Below are net spin moment per atom and density of states near the Fermi level for 15 films with (110) faces. All numbers come from our own LDA calculations in SIESTA. Before these calculations, another method, PBE, relaxes the crystal structures.

```
crystal       crystal structure                    film  net moment per atom (μB)  DOS within 0.2 eV of the Fermi level (states/eV per atom)
Al2CoNi(110)             P4/mmm                   6.1 Å                      0.00                                                        0.6
Al2CoPt(110)             P4/mmm                   6.4 Å                      0.00                                                        0.5
Al2CoCu(110)             P4/mmm                  12.2 Å                      0.00                                                        0.6
Ta2CoMo(110)            Heusler                   6.7 Å                      0.05                                                        1.1
CoNi3B2(110)               Fmm2                   7.3 Å                      0.14                                                        1.0
Ni2AuIr(110)               Pmmm                   6.5 Å                      0.29                                                        1.7
Ni2CuIr(110)               Pmmm                   4.2 Å                      0.35                                                        1.6
Ti2CrN3(110)             I4/mmm                   6.3 Å                      0.42                                                        0.3
MnZn2Cu(110)             P4/mmm                   5.8 Å                      0.78                                                        0.6
CoRh(110)                P4/mmm                   7.5 Å                      0.92                                                        1.7
FeHgPt2(110)             P4/mmm                   8.1 Å                      0.92                                                        0.7
AlFe2Sn(110)                  –  8 Å, Sn at the surface                      1.02                                                        1.1
MnAlAu2(110)            Heusler                   9.0 Å                      1.03                                                        0.5
MnNi2Sn(110)            Heusler                   8.6 Å                      1.07                                                        0.7
FeNi(110)                P4/nmm                   3.5 Å                      1.81                                                        1.3
```

In this table the net spin moment per atom and the density of states near the Fermi level show no clear relation. AlFe2Sn(110) matches MnAlAu2(110) closely in net spin moment per atom (1.02 μB against 1.03 μB) but not in density of states near the Fermi level, where it has 1.1 states/eV per atom against 0.5 states/eV per atom. The 3 crystals that contain iron have a mean net spin moment per atom of 1.25 μB. The others average 0.42 μB.